The ionisation energy, electron affinity and minimum direct gap of 7 films that contain nitrogen were computed with HSEsol. The unnamed code was used for all runs, and the table shows the results. Relaxation of the structures was done earlier, with PBE.

| crystal | crystal structure | film | ionisation energy (eV) | electron affinity (eV) | minimum direct gap (eV) |
|---|---|---|---|---|---|
| BN(110) | zinc blende | 3.8 Å | 7.2 | 5.396 | 1.97 |
| Al9SbAs2N6(100) | – | 10 Å, Sb at the surface | 5.6 | 3.651 | 2.02 |
| ScAlIn2N4(010) | Cm | 5.2 Å | 5.3 | 3.607 | 1.70 |
| La4Se3N2(100) | Pnnm | 10.8 Å | 4.9 | 3.318 | 1.64 |
| ScInN2(11-20) | – | 7 Å, Sc at the surface | 5.3 | 2.994 | 2.39 |
| YScIn2N4(11-20) | – | 7 Å, Y at the surface | 4.8 | 2.693 | 2.11 |
| Sc3AlN4(010) | C2/m | 6.2 Å | 4.1 | 1.944 | 2.30 |

Crystals with a larger electron affinity mostly have a higher ionisation energy as well. Compare La4Se3N2(100) with ScInN2(11-20). The electron affinity is 3.318 eV for La4Se3N2(100) and 2.994 eV for ScInN2(11-20). The ionisation energy is 4.9 eV for La4Se3N2(100) and 5.3 eV for ScInN2(11-20), so it is lower for the crystal with the larger electron affinity. The ionisation energy ranges from 4.1 eV for Sc3AlN4(010) to 7.2 eV for BN(110).